**Crystals of space group Pm that contain sulfur: band gaps**

The table lists the band gaps of 7 crystals of space group Pm that contain sulfur, calculated with WC in Quantum ESPRESSO 7.5. The calculations used crystal structures that had been relaxed beforehand with PBEsol. The mean atomic mass in the table is not a calculated result but follows directly from the formula.

| crystal | band gap (eV) | mean atomic mass (u) |
|---|---|---|
| Mg2ZnCdS2O2 | 1.2 | 40.3 |
| Mg2ZnCdS4 | 2.2 | 44.3 |
| Ga3InS4 | 1.7 | 56.5 |
| GaIn3S4 | 1.1 | 67.8 |
| Zn4TeSe2S | 0.7 | 72.4 |
| Mg3Zn3Hg4Te6S4 | 0.0 | 98.3 |
| ZnHg3TeSe2S | 0.0 | 123.1 |

For the 3 crystals that contain tellurium, the mean band gap comes to 0.2 eV. The remaining crystals have a mean of 1.6 eV. The mean atomic mass and the band gap tend to move in opposite directions: a higher mean atomic mass usually goes with a smaller band gap. Mg2ZnCdS4 goes against this tendency: its mean atomic mass is higher than that of Mg2ZnCdS2O2 (44.3 u against 40.3 u), yet its band gap is larger (2.2 eV against 1.2 eV).